Point defects in crystals that contain arsenic: defect formation energy, outward shift of the neighbours, maximum shift of a host atom and gap between filled and empty levels

This section looks at 10 point defects in crystals that contain arsenic. For each of them, the defect formation energy, outward shift of the neighbours, maximum shift of a host atom and gap between filled and empty levels were calculated with PBEsol, using the unnamed code.

<table>
<tr><th>crystal</th><th>crystal structure</th><th>defect</th><th>defect formation energy (eV)</th><th>mean outward shift of neighbours (Å)</th><th>max. shift of a host atom (Å)</th><th>gap between filled and empty levels (eV)</th></tr>
<tr><td>In4AsP3</td><td>P3m1</td><td>In vacancy (site 4 of 4), cell of 31 atoms</td><td>3.806</td><td>−0.3</td><td>0.5</td><td>0.00</td></tr>
<tr><td>Al2GaAs2P</td><td>P3m1</td><td>P-on-Ga antisite, cell of 24 atoms</td><td>2.214</td><td>0.0</td><td>0.0</td><td>0.00</td></tr>
<tr><td>Al2Ga4AsP5</td><td>Pmm2</td><td>P vacancy (site 1 of 5), cell of 47 atoms</td><td>3.483</td><td>−0.2</td><td>0.3</td><td>0.00</td></tr>
<tr><td>Ga7Sb4As3</td><td>Cm</td><td>As-on-Ga antisite (site 1 of 7), cell of 28 atoms</td><td>1.475</td><td>0.1</td><td>0.2</td><td>0.00</td></tr>
<tr><td>Al2Ga4As3P3</td><td>P1</td><td>P-on-Ga antisite (site 2 of 4), cell of 36 atoms</td><td>2.534</td><td>0.0</td><td>0.1</td><td>0.21</td></tr>
<tr><td>GaInAsP</td><td>Pmm2</td><td>As-on-P antisite, cell of 32 atoms</td><td>0.088</td><td>0.1</td><td>0.1</td><td>0.25</td></tr>
<tr><td>In3AsP2</td><td>Imm2</td><td>P-on-In antisite (next to 1 As and 3 P), cell of 30 atoms</td><td>2.202</td><td>−0.1</td><td>0.2</td><td>0.27</td></tr>
<tr><td>Al4GaSbAs4</td><td>R3m</td><td>Ga-on-Al antisite (site 3 of 4), cell of 40 atoms</td><td>0.266</td><td>0.0</td><td>0.0</td><td>0.42</td></tr>
<tr><td>Al4As3P</td><td>Amm2</td><td>P-on-As antisite (site 2 of 2), cell of 64 atoms</td><td>−0.278</td><td>−0.1</td><td>0.1</td><td>1.19</td></tr>
<tr><td>Al2InAs2P</td><td>P3m1</td><td>P-on-As antisite (next to 3 Al and 1 In), cell of 54 atoms</td><td>−0.145</td><td>−0.1</td><td>0.1</td><td>1.38</td></tr>
</table>

The 6 crystals that contain gallium have a mean gap between filled and empty levels of 0.15 eV, while the others have a mean gap between filled and empty levels of 0.71 eV. Crystals with a larger gap between filled and empty levels mostly have a lower defect formation energy, although this is a tendency and not a strict rule. The P-on-Ga antisite in Al2Ga4As3P3 departs from this tendency: its gap between filled and empty levels is larger than that of the As-on-Ga antisite in Ga7Sb4As3 (0.21 eV against 0.00 eV), yet its defect formation energy is higher (2.534 eV against 1.475 eV). All defects considered here are neutral. Their energies refer to atoms exchanged with the pure elements.